Calculated mean nearest-neighbour distance and surface energy of films with (001) faces that contain tungsten

This page collects calculated mean nearest-neighbour distance and surface energy for 15 films with (001) faces that contain tungsten. The calculations used MACE-MPA-0 as implemented in MACE.

```
crystal         crystal structure    film  mean nearest-neighbour distance (Å)  surface energy (J/m²)
W2Mo5(001)                   C2/m  15.5 Å                               2.6705                   3.37
IrWO4(001)                 P2_1/c   5.2 Å                               1.8730                   0.99
W2Mo3(001)                   C2/m   8.1 Å                               2.6299                   3.60
ZnWO4(001)                   P2/c  10.0 Å                               1.8781                   0.92
W3Si5Ge(001)                   C2  19.9 Å                               2.5452                   1.79
Ni4W(001)                    I4/m   7.1 Å                               2.5048                   3.09
VW2Si6(001)                  Immm   9.5 Å                               2.5095                   2.57
TaW2(001)                    Fmmm  20.4 Å                               2.7632                   3.38
TiWO4(001)                   P2/c   7.3 Å                               1.9100                   0.98
WMo2(001)                    Fmmm   6.7 Å                               2.7155                   2.93
W3Mo2Si10(001)               Fmmm  11.3 Å                               2.5373                   2.16
W3Si4Ge2(001)                C2/m  18.0 Å                               2.5707                   2.53
NbW(001)                     Cmme   9.2 Å                               2.7632                   2.43
WMo2Si6(001)                 C222  19.7 Å                               2.5381                   2.03
CuWO4(001)                   P2/c  10.0 Å                               1.8656                   0.59
```

The mean nearest-neighbour distance and the surface energy tend to rise together: where the mean nearest-neighbour distance is larger, the surface energy is usually higher. An exception appears with W3Si5Ge(001), whose mean nearest-neighbour distance of 2.5452 Å exceeds that of Ni4W(001) (2.5048 Å). Its surface energy, 1.79 J/m², is nevertheless lower than that of Ni4W(001), 3.09 J/m².